Results for point defects in crystals that contain indium: gap between filled and empty levels and maximum shift of a host atom

I've put the gap between filled and empty levels and maximum shift of a host atom of 12 point defects in crystals that contain indium into the table below. The figures come from PBE+D3(BJ) calculations run in GPAW.

| crystal | crystal structure | defect | gap between filled and empty levels (eV) | max. shift of a host atom (Å) |
|---|---|---|---|---|
| Ga3InSe3S | P3m1 | Se-on-In antisite, cell of 32 atoms | 0.047 | 0.98 |
| Ga3InTe4 | P3m1 | In-on-Ga antisite (site 2 of 3), cell of 32 atoms | 0.199 | 0.17 |
| AlGaInAs3 | P3m1 | As vacancy (next to 1 Al and 3 Ga), cell of 23 atoms | 0.000 | 0.58 |
| Ga3InTe2Se2 | P3m1 | In interstitial, cell of 33 atoms | 0.000 | 0.28 |
| InTe | R3m | In vacancy (site 1 of 2), +1.2% biaxial strain in the (0001) plane, cell of 27 atoms | 0.000 | 1.34 |
| GaIn3Se4 | P3m1 | H interstitial, cell of 33 atoms | 0.000 | 0.33 |
| Ga3InTeSe3 | P3m1 | Ga vacancy (site 3 of 3), +2% biaxial strain in the (0001) plane, cell of 31 atoms | 0.000 | 0.93 |
| Ga7InSe8 | P3m1 | Li interstitial, cell of 49 atoms | 0.000 | 0.20 |
| GaInS2 | P-3m1 | In interstitial, +0.75% biaxial strain in the (0001) plane, cell of 33 atoms | 0.000 | 0.28 |
| GaInTeSe | P3m1 | Se-on-Te antisite (next to 3 Ga), cell of 32 atoms | 0.186 | 0.07 |
| GaInTe2 | P-6m2 | Ga-on-Te antisite (next to 3 In), cell of 32 atoms | 0.000 | 0.36 |
| GaIn5Se5S | P3m1 | Se vacancy (site 3 of 5), cell of 35 atoms | 0.498 | 0.37 |

The maximum shift of a host atom is largest for the In vacancy in InTe, at 1.34 Å, and smallest for the Se-on-Te antisite in GaInTeSe, at 0.07 Å. There is no obvious link between the maximum shift of a host atom and the gap between filled and empty levels here.